Distance to the site's neighbours and maximum gap near the Fermi level of bismuth-doped crystals

I calculated the distance to the site's neighbours and maximum gap near the Fermi level of 9 bismuth-doped crystals with PBEsol, running Quantum ESPRESSO 7.5, and set out the values in the table below.

| crystal | crystal structure | defect | mean distance to neighbours (Å) | max. gap near the Fermi level (eV) |
|---|---|---|---|---|
| PbI2 | – | Bi-doped, sheet, cell of 36 atoms | 3.153 | 2.16 |
| SrTiO3 | cubic perovskite | Bi-doped, cell of 40 atoms | 2.713 | 2.11 |
| Ag3SbS3 | R3c | Bi-doped, cell of 28 atoms | 2.616 | 0.41 |
| ZrHfTi2O8 | Imm2 | Bi-doped, cell of 36 atoms | 2.195 | 1.07 |
| GeSn3O8 | Pmmm | Bi-doped, cell of 24 atoms | 2.173 | 1.06 |
| GeSnO4 | Cmmm | Bi-doped, cell of 24 atoms | 2.172 | 0.54 |
| Sr3HfTi2O9 | P-3m1 | Bi-doped, cell of 30 atoms | 2.171 | 1.09 |
| Sr3ZrTi2O9 | P-3m1 | Bi-doped, cell of 45 atoms | 2.170 | 1.21 |
| Li2TiGeO5 | P4/nmm | Bi-doped, cell of 36 atoms | 2.129 | 2.48 |

Of the crystals in the table, Bi-doped PbI2 has the largest distance to the site's neighbours, 3.153 Å, and Bi-doped Li2TiGeO5 the smallest, 2.129 Å. I have looked for a pattern linking distance to the site's neighbours and maximum gap near the Fermi level in these data and found none that is clear.